Point defects in crystals that contain bromine: change in volume per atom, substitution energy and distance to the site's neighbours

The 14 point defects in crystals that contain bromine in the table below are compared by their change in volume per atom, substitution energy and distance to the site's neighbours. Every entry is a calculated value, obtained with PET-OMat-S+D3(BJ) as implemented in UPET.

```
crystal,crystal structure,defect,change in volume (%),substitution energy (eV),mean distance to neighbours (Å)
Bi2BrClO2,P4mm,"Hf-doped, cell of 24 atoms",-1.748,-3.7,2.0857
ZrHfBr8,P2,"S-doped, cell of 40 atoms",-0.220,2.2,2.2479
AuBr,P4_2/ncm,"Zn-doped, −1.6% biaxial strain in the (001) plane, cell of 32 atoms",-0.034,-0.5,2.4214
BiSbBr6,R3,"Si-doped, cell of 32 atoms",-2.968,1.3,2.4442
MgCdI2Br2,Pmm2,"S-doped, cell of 24 atoms",-2.949,1.7,2.4516
SiPBr,Ima2,"Te-doped, cell of 30 atoms",-0.275,1.0,2.5460
Ag3Br2Cl,P-3m1,"Mg-doped, cell of 24 atoms",-0.652,-2.1,2.6360
Rb2SnBr6,Fm-3m,"In-doped, cell of 36 atoms",0.036,0.7,2.6963
NaBr,rock salt,"Li-doped, cell of 32 atoms",-1.318,0.2,2.8329
SbBr3,R-3,"Sn-doped, cell of 32 atoms",0.684,-0.1,2.9401
SbSeBr,Pnma,"Te-doped, cell of 24 atoms",-0.285,1.7,2.9878
Rb3BrCl2,P-6m2,"Se-doped, cell of 24 atoms",0.215,3.0,3.4052
CsK3Br4,Im-3m,"Cl-doped, cell of 32 atoms",-0.771,-0.4,3.4672
PbBrF,P4/nmm,"I-doped, cell of 24 atoms",2.212,0.6,3.5176
```

No consistent connection between substitution energy and distance to the site's neighbours can be read from these values. For the 3 members of the table that contain chlorine, the mean substitution energy comes to -0.9 eV. The other crystals reach a mean of 0.8 eV. Among these crystals, Se-doped Rb3BrCl2 has the highest substitution energy, at 3.0 eV, and Hf-doped Bi2BrClO2 the lowest, at -3.7 eV. Each defect is neutral, and its energy is calculated for atoms exchanged with the pure elements.